**Crystals of space group R3: bulk modulus and mean nearest-neighbour distance**

The table lists the bulk modulus and mean nearest-neighbour distance of 14 crystals of space group R3, calculated with PET-OMat-S+D3(BJ) in UPET. Unlike the other columns, the mean atomic mass follows directly from the formula.

```
crystal     bulk modulus (GPa)  mean atomic mass (u)  mean nearest-neighbour distance (Å)
Li7VO6                  106.08                  14.0                               1.8801
VAl3O6                  226.69                  22.8                               1.8804
Y4AlGaN6                123.91                  44.7                               2.0501
Y2GaN3                  124.98                  48.3                               2.0936
Co4SbAs3S4              143.71                  59.2                               2.2876
Co4Sb3AsS4              136.26                  67.0                               2.3341
AlGa2InS6                87.62                  47.4                               2.3993
AlGa7As6P2               68.61                  64.2                               2.3996
AlGaIn2S6                81.37                  51.9                               2.4184
LuScCl6                  14.87                  54.1                               2.5076
Hf3SeS5                  37.82                  86.1                               2.5485
In8As7P                  54.55                  92.1                               2.6183
Sn3Se4S2                 34.04                  81.8                               2.6561
Bi3SbI12                 10.91                 142.0                               3.0611
```

A larger mean nearest-neighbour distance mostly goes with a lower bulk modulus. Co4SbAs3S4 has a larger mean nearest-neighbour distance than Li7VO6 (2.2876 Å against 1.8801 Å). Its bulk modulus, at 143.71 GPa, is nevertheless higher than the 106.08 GPa of Li7VO6. The mean nearest-neighbour distance hardly separates Li7VO6 from VAl3O6 (1.8801 Å against 1.8804 Å), while the bulk modulus does (106.08 GPa against 226.69 GPa). VAl3O6 has the highest bulk modulus in the table (226.69 GPa). The lowest belongs to Bi3SbI12 (10.91 GPa).